Each row of the table is one of 15 crystals that contain cobalt. The columns give net spin moment per atom and Fermi velocity, calculated with PBEsol and the program CP2K.

```
crystal,net moment per atom (μB),mean Fermi velocity (×10⁵ m/s)
Fe3Co (P4/mmm),2.32,4.0
CoPt2 (I4/mmm),0.90,4.4
MnCdCoSi (P4mm),0.64,4.2
MnFe2Co (P4mm),1.99,2.4
FeCo2Pt (C2/m),1.68,2.8
TaCo (CsCl type),0.87,3.3
Mn2CoPd (P4/mmm),2.27,3.6
CoAs (wurtzite),0.24,2.3
NbCo2Ni (P4/mmm),0.18,2.5
Mn2CoPt (P4/mmm),2.25,3.6
CoCu (Cmmm),0.84,3.4
CoRu3 (Pmm2),0.15,3.8
Co2CuAg (Cm),0.85,3.1
FeCoNi2 (Pmmm),1.43,3.1
CdCoIrSi (P4mm),0.10,4.6
```

Now we compare the net spin moment per atom with the Fermi velocity. In this table, no clear relation between them can be seen. For CdCoIrSi the Fermi velocity is 4.6 ×10⁵ m/s, the highest value in the table. For CoAs it is 2.3 ×10⁵ m/s, the lowest value.